For 16 point defects in crystals that contain vanadium, the defect formation energy, outward shift of the neighbours and maximum shift of a host atom were calculated with PBEsol in Quantum ESPRESSO and are given below.

\begin{tabular}{lrrrrr}
\hline
crystal & crystal structure & defect & defect formation energy (eV) & mean outward shift of neighbours (Å) & max. shift of a host atom (Å) \\
\hline
TaNbVC3 & P3m1 & Ta-on-Nb antisite, cell of 24 atoms & -0.153 & -0.010 & 0.1 \\
NaVO2 & R-3m & Na vacancy, +1.5\% biaxial strain in the (001) plane, cell of 35 atoms & 0.453 & 0.069 & 0.1 \\
ZrV & CsCl type & Zr-on-V antisite, cell of 32 atoms & 0.595 & 0.080 & 0.1 \\
VMn & CsCl type & V-on-Mn antisite, cell of 32 atoms & 1.302 & 0.019 & 0.0 \\
VAlFe2 & Heusler & Fe-on-Al antisite, cell of 32 atoms & 1.686 & -0.017 & 0.0 \\
V13Ni3 & P4/mmm & Ni vacancy (site 1 of 3), cell of 31 atoms & 2.624 & -0.115 & 0.1 \\
V2Co3Si4 & P-3m1 & Co vacancy (next to 8 Si), cell of 35 atoms & 2.760 & -0.018 & 0.1 \\
HfTiVN3 & P3m1 & Ti vacancy, cell of 23 atoms & 3.197 & 0.055 & 0.2 \\
VIr & P4/mmm & Ir vacancy, +0.75\% biaxial strain in the (001) plane, cell of 31 atoms & 3.356 & -0.009 & 0.2 \\
V4C3N & Pm-3m & V vacancy (next to 4 C and 2 N), cell of 31 atoms & 3.782 & -0.016 & 0.1 \\
TaVN2 & P-6 & V vacancy (site 3 of 3), cell of 35 atoms & 4.187 & 0.087 & 0.1 \\
VSiC2 & P3m1 & V vacancy (site 1 of 2), cell of 31 atoms & 4.578 & 0.083 & 0.1 \\
Ta2NbVC4 & Pmm2 & Nb-on-C antisite (site 4 of 4), cell of 32 atoms & 4.821 & 0.218 & 0.7 \\
V2CoO6 & C2/m & Co-on-V antisite, cell of 27 atoms & 5.613 & 0.032 & 0.2 \\
HfTi2VO8 & Pm & O vacancy (site 6 of 8), cell of 23 atoms & 6.026 & -0.045 & 0.2 \\
VTlAgF6 & F-43m & V vacancy, cell of 35 atoms & 7.272 & 0.329 & 0.8 \\
\hline
\end{tabular}

The V vacancy in VTlAgF6 has the highest defect formation energy in the table (7.272 eV), and the Ta-on-Nb antisite in TaNbVC3 has the lowest defect formation energy (-0.153 eV). Crystals with a higher defect formation energy tend to have a larger maximum shift of a host atom as well.

The Fe-on-Al antisite in VAlFe2 and the Ta-on-Nb antisite in TaNbVC3 do not follow this: the Fe-on-Al antisite in VAlFe2 has the higher defect formation energy (1.686 eV against -0.153 eV), but its maximum shift of a host atom is smaller (0.0 Å against 0.1 Å). The V vacancy in VSiC2 versus the Ti vacancy in HfTiVN3 is a further counterexample: the defect formation energy is higher for the V vacancy in VSiC2 (4.578 eV against 3.197 eV), whereas the maximum shift of a host atom is smaller for the V vacancy in VSiC2 (0.1 Å against 0.2 Å).